The following table summarizes calculated elastic constant C13, elastic constant C33, elastic constant C11 and mean nearest-neighbour distance for 8 crystals that contain manganese. The calculations employed PET-OMat-S as implemented in UPET.

\begin{tabular}{lrrrrr}
\hline
crystal & structure & C13 (GPa) & C33 (GPa) & C11 (GPa) & mean nearest-neighbour distance (Å) \\
\hline
Mn2CoCuSb2 & R3m & 58 & 163.2 & 155.18 & 2.53 \\
MnAl2Ni3 & P4/mmm & 143 & 181.2 & 171.12 & 2.50 \\
MnAuAs & P4/nmm & 59 & 120.1 & 101.93 & 2.60 \\
Mn3Fe3Pt2 & P-4m2 & 81 & 148.7 & 174.43 & 2.63 \\
MnBe3Au3Hg & R3 & 82 & 166.3 & 121.57 & 2.46 \\
LaMnRuSi2 & I-4m2 & 81 & 148.7 & 205.40 & 2.57 \\
MnNi9Pt2 & P4/mmm & 154 & 260.7 & 263.49 & 2.54 \\
Mn3Co4 & R-3m & 50 & 489.2 & 398.43 & 2.43 \\
\hline
\end{tabular}

The largest mean nearest-neighbour distance in the table, 2.63 Å, belongs to Mn3Fe3Pt2, and the smallest, 2.43 Å, to Mn3Co4. In general, the elastic constant C33 is lower where the mean nearest-neighbour distance is larger, although the relation is not strict. A counterexample is given by MnNi9Pt2 and MnBe3Au3Hg. With a mean nearest-neighbour distance of 2.54 Å, MnNi9Pt2 exceeds MnBe3Au3Hg (2.46 Å) in this respect, but its elastic constant C33, 260.7 GPa, is higher than the 166.3 GPa found for MnBe3Au3Hg.

Calculations of this kind do not establish whether all of these crystals can be synthesised, and some of them exist only as hypothetical structures.